Table 1 lists the effective electron mass and minimum direct gap of 6 crystals of space group C222, calculated at the PBEsol level with CP2K. The crystal structures used here had previously been relaxed with r2SCAN. The column of mean atomic masses follows from the composition alone and required no calculation.

```
crystal  mean atomic mass (u)  electron mass (mₑ)  minimum direct gap (eV)
HfSn3O8                 55.22                 0.3                    2.420
Si2GeO6                 24.98                 0.5                    4.761
Si2CO6                  18.24                 0.5                    6.050
Zr3HfO8                 48.35                 0.6                    4.016
Si2SnO6                 30.10                 0.6                    3.387
HfTi3O8                 37.51                 0.6                    2.225
```

There is a clear tendency for the mean atomic mass to be lower in crystals whose minimum direct gap is larger. One departure from this trend involves HfSn3O8 and HfTi3O8: although the minimum direct gap of HfSn3O8 is larger (2.420 eV versus 2.225 eV), its mean atomic mass, 55.22 u, is higher than that of HfTi3O8, 37.51 u. At 6.050 eV, the minimum direct gap of Si2CO6 is the largest in the table. That of HfTi3O8, 2.225 eV, is the smallest.